# Results on density and volume per atom for crystals that contain silicon

Listed below are the density and volume per atom of 10 crystals that contain silicon. All values are calculated, with PET-OMAD-S as the method and UPET as the program.

```
crystal     structure  density (g/cm³)  volume per atom (Å³)
CaAu2SiS4        I222             5.54                  22.1
SiGe2Pb          Ima2             6.08                  26.0
NiPtSi2            Pm             9.61                  13.4
VW3Si7Ge         I4mm             9.02                  13.4
Si3C             C2/m             2.61                  15.3
NiSi             Pnma             6.09                  11.8
TaBeSi       P6_3/mmc             9.52                  12.7
Cd2SiSnAs4       Fmm2             5.39                  25.8
Si3Ge2SnN8         Pm             4.57                  12.0
ZrSi5N8           I-4             3.86                  10.6
```

For these crystals, density and volume per atom appear to vary independently of each other. The density is given by the mean atomic mass divided by the volume per atom. With mass in u and volume in Å³, this is converted to g/cm³ by a factor of 1.6605.

Whether every one of these crystals can be prepared is not shown by calculations of this kind, and some exist only on paper.